## A look at the lattice parameter b, lattice parameter a and maximum atomic spin moment of crystals of space group Fmmm that contain boron

For this comparison I took 11 crystals of space group Fmmm that contain boron and calculated their lattice parameter b, lattice parameter a and maximum atomic spin moment with PBE+U, using VASP. I include the mean atomic mass for reference. It depends only on the formula.

```
crystal	b (Å)	mean atomic mass (u)	a (Å)	max. spin moment of an atom (μB)
Eu3Ag8B6	9.87	81	5.782	6.78
Sr3Eu2Rh14B10	9.94	73	5.629	6.71
SrEu2Rh8B6	10.01	75	5.595	6.71
Eu3Rh8B6	9.99	79	5.588	6.71
Eu2Rh5B4	10.07	78	5.550	6.69
SrGd2Rh8B6	9.82	76	5.537	6.93
Eu3Fe2Rh6B6	9.89	74	5.492	6.70
Gd3Ru8B2C4	9.74	79	5.474	6.93
Gd2Rh5B4	9.82	79	5.471	6.96
Gd2Rh4IrB4	9.84	87	5.466	6.95
Eu2Mn5B4	9.90	57	5.325	6.67
```

Crystals with a larger lattice parameter b mostly turn out to have a smaller maximum atomic spin moment. SrEu2Rh8B6 and Eu2Mn5B4 break the pattern. With 10.01 Å, SrEu2Rh8B6 has the larger lattice parameter b (against 9.90 Å for Eu2Mn5B4), while its maximum atomic spin moment of 6.71 μB is larger than the 6.67 μB of Eu2Mn5B4. A further case is Sr3Eu2Rh14B10 compared with Eu3Fe2Rh6B6. Here Sr3Eu2Rh14B10 has the larger lattice parameter b (9.94 Å, against 9.89 Å for Eu3Fe2Rh6B6), and still its maximum atomic spin moment of 6.71 μB is larger than the 6.70 μB I obtained for Eu3Fe2Rh6B6. The largest maximum atomic spin moment in the table belongs to Gd2Rh5B4, at 6.96 μB, and the smallest to Eu2Mn5B4, at 6.67 μB. On average, the maximum atomic spin moment is 6.94 μB for the 4 crystals that contain gadolinium and 6.71 μB for the rest.